The following table gathers the density, elastic constant C44 and elastic constant C11 of 11 crystals of space group P4mm. All values come from calculations with PET-OMat-S, carried out in UPET.

| crystal | density (g/cm³) | C44 (GPa) | C11 (GPa) |
|---|---|---|---|
| BaSrAl7Ge | 3.53 | 22.3 | 79.8 |
| V2CdC2 | 5.25 | 1.4 | 178.0 |
| Al2CuRh | 6.54 | 84.8 | 122.6 |
| Ti2Al2Ni2CuRu | 6.64 | 71.9 | 218.7 |
| Al3CoCuPt | 8.34 | 92.5 | 158.1 |
| TiTaNb2N4 | 9.15 | 68.7 | 473.2 |
| NbCo2Mo | 9.18 | 74.8 | 231.0 |
| TiAlCoIr | 9.98 | 99.3 | 264.8 |
| CoCu2Pt | 12.49 | 104.4 | 290.9 |
| TaIrRuGe | 15.04 | 57.9 | 387.9 |
| TaCoPtRu | 15.17 | 93.9 | 216.0 |

Of the crystals in the table, TiTaNb2N4 has the highest elastic constant C11, 473.2 GPa, and BaSrAl7Ge the lowest, 79.8 GPa. In most cases, a crystal with a higher elastic constant C11 also has a higher density, though this should be read as a tendency rather than a strict rule.

TiTaNb2N4 is one case that doesn't fit. Its elastic constant C11 of 473.2 GPa is higher than the 216.0 GPa of TaCoPtRu. Its density of 9.15 g/cm³ is lower than the 15.17 g/cm³ of TaCoPtRu. Splitting the table into the 3 crystals that contain tantalum and those that do not, we find mean values of the elastic constant C11 of 359.0 GPa and 193.0 GPa respectively. Although the elastic constant C11 of Ti2Al2Ni2CuRu, 218.7 GPa, is close to that of TaCoPtRu, 216.0 GPa, the density of the two is clearly different: 6.64 g/cm³ against 15.17 g/cm³.